### Computed band gap and formation energy for crystals that contain oxygen

The values in the table are the band gap and formation energy of 12 crystals that contain oxygen, each calculated with r2SCAN in VASP.

```json
[
  {"crystal": "BaSrZrSnO6 (P4/nmm)", "band gap (eV)": 5.0, "formation energy (eV/atom)": -3.083},
  {"crystal": "Sr2ZrSnO6 (P4/mbm)", "band gap (eV)": 3.6, "formation energy (eV/atom)": -3.080},
  {"crystal": "BaHf2SnO6 (Pmm2)", "band gap (eV)": 3.6, "formation energy (eV/atom)": -3.246},
  {"crystal": "TiO2 (C2/m)", "band gap (eV)": 3.2, "formation energy (eV/atom)": -3.367},
  {"crystal": "TaInO4 (Cmc2_1)", "band gap (eV)": 2.9, "formation energy (eV/atom)": -2.511},
  {"crystal": "LaBiO3 (P-3m1)", "band gap (eV)": 2.8, "formation energy (eV/atom)": -2.492},
  {"crystal": "CaSnO3 (R3m)", "band gap (eV)": 2.3, "formation energy (eV/atom)": -2.406},
  {"crystal": "YAl2Cu3O6 (C2/m)", "band gap (eV)": 2.3, "formation energy (eV/atom)": -2.351},
  {"crystal": "ZrPb2O4 (I4/mmm)", "band gap (eV)": 2.2, "formation energy (eV/atom)": -2.217},
  {"crystal": "ZnTeO4 (P2/c)", "band gap (eV)": 1.5, "formation energy (eV/atom)": -1.314},
  {"crystal": "Ag8OF3 (P-3m1)", "band gap (eV)": 0.0, "formation energy (eV/atom)": -0.675},
  {"crystal": "LaMg2TaO6 (P4/mmm)", "band gap (eV)": 0.0, "formation energy (eV/atom)": -2.143}
]
```

The mean band gap was 3.6 eV for the 4 crystals that contain tin and 1.9 eV for the remainder. Crystals with a higher formation energy mostly had a smaller band gap. Not every pair followed this tendency. BaSrZrSnO6 had the higher formation energy (-3.083 eV/atom against -3.367 eV/atom for TiO2), yet its band gap was larger: 5.0 eV against 3.2 eV.